Effective electron mass and band gap computed for crystals that contain germanium

For 16 crystals that contain germanium we calculated the effective electron mass and band gap with LDA, using VASP, and the results are collected in the table below. Each structure was first relaxed with PBE, and these calculations started from the result. LDA usually gives band gaps smaller than those measured.

```
crystal      structure  electron mass (mₑ)  band gap (eV)
NaGeI3          P2_1/m               0.434            2.2
Ge3Se2O4            C2               0.303            0.9
SiGeN2O             Cc               0.426            3.6
SiGe3C2S2O2         P1               0.413            1.7
Ba6SiGeO10       I-42m               0.442            2.9
SiGeSnN4            Cm               0.196            1.2
GeO2            I4/mmm               0.343            2.5
SiGe4SnN8           P1               0.213            1.4
Ge3N4            Fd-3m               0.188            1.9
TlGeI3          P2_1/m               0.335            1.8
ZrSiGeO6            P2               0.758            4.2
RbGeI3          P2_1/m               0.560            2.2
Si3Ge3N8            C2               0.354            2.6
Si2GeO6           C222               0.542            4.3
HfGeO4            Pmmn               0.347            1.6
SiGe3N4O2           P1               0.373            3.0
```

As a rule, though not in every case, the crystals with a larger effective electron mass are also those with a larger band gap. A counterexample is RbGeI3, whose effective electron mass (0.560 mₑ) is larger than that of SiGe3N4O2 (0.373 mₑ) but whose band gap (2.2 eV) is smaller than the value for SiGe3N4O2 (3.0 eV).

SiGe3C2S2O2 likewise breaks the pattern when set beside GeO2. With 0.413 mₑ, its effective electron mass is larger than the 0.343 mₑ of GeO2, but its band gap (1.7 eV) is smaller than that of GeO2 (2.5 eV). The largest effective electron mass in the table belongs to ZrSiGeO6, at 0.758 mₑ, while Ge3N4 has the smallest, at 0.188 mₑ. Although the effective electron mass is almost identical for NaGeI3 (0.434 mₑ) and SiGeN2O (0.426 mₑ), the band gap is 2.2 eV for the former and 3.6 eV for the latter.